## Computed Fermi velocity, density, degree of spin polarisation near the Fermi level and mean nearest-neighbour distance of selected crystals of the Cu3Au type

The table below gives the Fermi velocity, density, degree of spin polarisation near the Fermi level and mean nearest-neighbour distance of 9 crystals of the Cu3Au type, calculated with WC in GPAW 26.7.0.

| crystal | mean Fermi velocity (×10⁵ m/s) | density (g/cm³) | degree of spin polarisation (%) | mean nearest-neighbour distance (Å) |
|---|---|---|---|---|
| MnAu3 | 5.798 | 15.907 | 44 | 2.878 |
| MnPd3 | 3.089 | 10.748 | 1 | 2.734 |
| Ni3Au | 2.212 | 12.639 | 77 | 2.588 |
| MnCu3 | 3.210 | 8.394 | 70 | 2.580 |
| GaFe3 | 2.578 | 8.304 | 5 | 2.560 |
| Mn3Ge | 1.843 | 8.387 | 63 | 2.552 |
| Fe3Ge | 2.402 | 8.536 | 61 | 2.547 |
| Ni3Pd | 2.628 | 10.082 | 77 | 2.543 |
| Fe3Ni | 2.590 | 8.777 | 17 | 2.473 |

The 3 crystals that contain iron have a mean degree of spin polarisation near the Fermi level of 28 %, while the others have a mean of 55 %. No clear trend links the degree of spin polarisation near the Fermi level to the Fermi velocity in the data shown.